## Results for crystals of space group P-3m1: density and formation energy

We calculated the density and formation energy of 9 crystals of space group P-3m1 with rev-vdW-DF2 in VASP 6.6.1. The table reports the results. The mean atomic mass in the table comes from the chemical formula, not from the calculations.

```
crystal,mean atomic mass (u),density (g/cm³),formation energy (eV/atom)
ZrSnSe4,87.6,5.645,-0.851
Ga2NiS4,46.6,3.982,-0.642
Hg2Sb2O5,80.5,8.784,-0.714
Zn2Sb2O5,50.5,6.335,-1.133
Cd2Sb2O5,60.9,6.861,-1.084
ReWSe4,114.3,9.332,-0.314
GeSnTe4,117.0,6.561,-0.055
Ge5Se6S4,64.3,4.933,-0.194
CrTe2,102.4,6.748,-0.152
```

Of all crystals in the table, GeSnTe4 has the highest formation energy, at -0.055 eV/atom. The lowest formation energy belongs to Zn2Sb2O5, at -1.133 eV/atom. On the whole, the crystals with the higher mean atomic mass are also those with the higher formation energy. The tendency does not hold for ZrSnSe4 and Ga2NiS4. Although the mean atomic mass is higher for ZrSnSe4, at 87.6 u compared with 46.6 u, its formation energy of -0.851 eV/atom is lower than the -0.642 eV/atom of Ga2NiS4.